**Mean nearest-neighbour distance, band gap and density for a set of crystals of space group C2/m that contain lead**

This section collects mean nearest-neighbour distance, band gap and density for 15 crystals of space group C2/m that contain lead. The values are results of PBEsol calculations carried out with VASP.

```
crystal    mean nearest-neighbour distance (Å)  band gap (eV)  density (g/cm³)
Y2AlSi2Pb                               2.7816            0.0            6.074
Ge5Pb                                   2.5125            0.0            6.147
Si5Pb                                   2.3917            0.0            4.235
ZnPb5Te6                                3.0299            0.0            8.186
SnPb5Se6                                3.0104            0.0            8.045
Pb6C5                                   2.4587            0.0           11.094
RuSnPb2O6                               2.1099            0.0            9.402
HfPbH6                                  2.0409            0.0            9.649
ZrAg2PbS4                               2.6272            0.2            6.042
Pb7Te2S5                                2.9666            0.2            7.968
CdPb5Te6                                3.1145            0.3            8.172
Cd2Pb3Se5                               2.8389            0.3            7.927
Pb5Te2Se3                               3.0811            0.3            8.369
Pb5Te4S                                 3.1385            0.5            8.284
Sr4SnPbO8                               2.1710            2.0            6.176
```

The highest density in the table belongs to Pb6C5, at 11.094 g/cm³, and the lowest to Si5Pb, at 4.235 g/cm³. No clear connection between the band gap and the density can be seen in these data.